### The mean nearest-neighbour distance and formation energy of selected crystals that contain zirconium, as calculated

For 12 crystals that contain zirconium, we report the mean nearest-neighbour distance and formation energy as obtained from calculations with r2SCAN, run in the unnamed code. The column with the mean atomic mass is taken from the formula of each crystal rather than from the calculations.

| crystal | structure | mean atomic mass (u) | mean nearest-neighbour distance (Å) | formation energy (eV/atom) |
|---|---|---|---|---|
| BaSrZr2O6 | I-42m | 50.3 | 2.2231 | -3.5848 |
| ZrTiO4 | P2_1/c | 33.8 | 1.9744 | -3.4799 |
| SrCaZrTiO6 | P-42c | 36.3 | 2.0926 | -3.4747 |
| ZrSnO4 | I4_1/a | 45.7 | 2.0063 | -2.7263 |
| ZrGeO4 | I-4m2 | 38.0 | 1.9232 | -2.6344 |
| BaZrSe3 | Pnma | 93.1 | 2.7867 | -1.9518 |
| ZrHfTiN3 | C2/c | 59.9 | 2.1908 | -1.8940 |
| ZrHf2CN2 | C2 | 81.4 | 2.2666 | -1.7043 |
| Zr2VC3 | P-3m1 | 44.9 | 2.2438 | -0.8084 |
| ZrTi2WC4 | I-4m2 | 52.4 | 2.1905 | -0.7685 |
| ZrOs | CsCl type | 140.7 | 2.8341 | -0.6385 |
| ZrW2 | cubic Laves | 153.0 | 2.8528 | -0.1412 |

A higher formation energy mostly goes together with a higher mean atomic mass in this set, with some exceptions. Set against BaSrZr2O6, ZrGeO4 breaks the pattern: with -2.6344 eV/atom its formation energy is higher than the -3.5848 eV/atom of BaSrZr2O6, but with 38.0 u its mean atomic mass is lower than the 50.3 u of BaSrZr2O6. Another case of this kind involves Zr2VC3 and BaZrSe3. With -0.8084 eV/atom, the formation energy of Zr2VC3 is higher than the -1.9518 eV/atom found for BaZrSe3, and yet the mean atomic mass of Zr2VC3 (44.9 u) is lower than that of BaZrSe3 (93.1 u). The mean formation energy is -3.1800 eV/atom among the 5 crystals that contain oxygen and -1.1295 eV/atom among the rest.